Results for films with (11-20) faces that contain aluminium: mean nearest-neighbour distance, surface energy and band gap

In this table you will find 8 films with (11-20) faces that contain aluminium. I computed their mean nearest-neighbour distance, surface energy and band gap with r2SCAN+rVV10, running the unnamed code.

```
crystal	crystal structure	film	mean nearest-neighbour distance (Å)	surface energy (J/m²)	band gap (eV)
Al5As3P2(11-20)	R3m	8.0 Å	2.378	1.0	1.6
Al2PN(11-20)	P3m1	10.5 Å	1.974	0.4	1.4
Al3GaP2N2(11-20)	P3m1	7.0 Å	2.014	0.7	1.8
Al3NiPt(11-20)	P3m1	6.2 Å	2.444	1.9	0.0
Al4SbAsP2(11-20)	R3m	8.0 Å	2.387	0.9	1.2
Ti3Al2Mo(11-20)	P-3m1	8.9 Å	2.671	2.5	0.0
Al3Ni2(11-20)	P-3m1	4.0 Å	2.399	2.0	0.0
ThAl2(11-20)	P6/mmm	4.4 Å	2.792	1.7	0.0
```

The surface energy ranges from 0.4 J/m² for Al2PN(11-20) up to 2.5 J/m² for Ti3Al2Mo(11-20). If I compare two crystals from the table, the one with the larger band gap more often than not has the lower surface energy.

I would point to Al5As3P2(11-20) and Al2PN(11-20) as a case that goes against this. Although Al5As3P2(11-20) has the larger band gap (1.6 eV, compared with 1.4 eV), its surface energy (1.0 J/m²) is higher than that of Al2PN(11-20) (0.4 J/m²). The 4 crystals that contain phosphorus have a mean surface energy of 0.8 J/m², the others one of 2.0 J/m².